Table of density and band gap for crystals that contain magnesium

Calculations with PBE in CP2K gave the density and band gap of 17 crystals that contain magnesium. The table shows the results. The formula alone gives the mean atomic mass. No calculation is needed for it.

| crystal | mean atomic mass (u) | density (g/cm³) | band gap (eV) |
|---|---|---|---|
| MgH2 (rutile) | 8.8 | 1.46 | 3.109 |
| MgSi2B2 (Pnnm) | 20.4 | 2.42 | 0.000 |
| Mg3ZnS4 (P-6m2) | 33.3 | 2.56 | 1.527 |
| Mg2SO (P4/mmm) | 24.2 | 2.79 | 2.903 |
| MgScHC (P4/mmm) | 20.6 | 2.92 | 0.000 |
| Mg4ZrN4 (P-43m) | 27.2 | 3.30 | 2.218 |
| ScAlMgO4 (R3m) | 22.9 | 3.41 | 4.154 |
| Ba6MgSc (P-6m2) | 111.7 | 3.73 | 0.000 |
| LuY3Mg2 (C2) | 81.7 | 4.63 | 0.000 |
| BaMgGa4 (Pmmm) | 73.4 | 4.73 | 0.000 |
| Mg2Zn3CdO6 (Cm) | 37.8 | 4.74 | 1.073 |
| MgCuO2 (R-3m) | 30.0 | 5.03 | 0.000 |
| MgCdCo4O8 (F-43m) | 35.7 | 5.72 | 0.640 |
| Mg3HgO4 (Cmmm) | 42.2 | 6.18 | 0.545 |
| MgPb2F6 (P-3m1) | 61.4 | 6.42 | 4.476 |
| Lu2Mg (R32) | 124.7 | 7.54 | 0.000 |
| YMgAuPb (F-43m) | 129.3 | 9.02 | 0.000 |

The density is highest for YMgAuPb, at 9.02 g/cm³. It is lowest for MgH2, at 1.46 g/cm³. Crystals with a higher mean atomic mass mostly have a higher density as well. An exception is Ba6MgSc. Its mean atomic mass of 111.7 u is higher than the 35.7 u of MgCdCo4O8. Its density of 3.73 g/cm³ is lower than the 5.72 g/cm³ of MgCdCo4O8. The volume per atom of Ba6MgSc is 49.7 Å³, against 10.4 Å³ for MgCdCo4O8. This explains why Ba6MgSc is the less dense of the two, even with its heavier atoms. Mg3ZnS4 and ScAlMgO4 are another exception. Mg3ZnS4 has the higher mean atomic mass, with 33.3 u against 22.9 u. Yet its density is lower than that of ScAlMgO4, with 2.56 g/cm³ against 3.41 g/cm³. Mg3ZnS4 has heavier atoms, yet it is less dense than ScAlMgO4. Its atoms take up more room, at 21.6 Å³ against 11.1 Å³. That accounts for the difference. PBE typically overestimates volumes a little. As a result, densities are slightly low.